We consider 8 films with (110) faces. Their density of states near the Fermi level and work function were calculated with CP2K 2026.2 at the optB88-vdW level and are listed below. Before the present calculations, all structures were relaxed with PBEsol.

```
crystal,crystal structure,film,DOS within 0.2 eV of the Fermi level (states/eV per atom),work function (eV)
PdSe2(110),Pa-3,9.0 Å,0.56,5.1
TiSiGe(110),F222,8.4 Å,0.55,4.0
Cu(110),–,"9 Å, Cu at the surface",0.28,4.7
AlPt(110),–,"9 Å, Al at the surface",0.39,4.9
In2Te(110),C2/m,12.4 Å,0.36,4.3
TiWSi4(110),F222,6.1 Å,0.62,4.5
LaSe(110),–,"8 Å, La at the surface",0.61,2.8
Pd(110),fcc,12.3 Å,2.21,5.2
```

Knowing the work function of a crystal in this table does not allow a reliable estimate of its density of states near the Fermi level.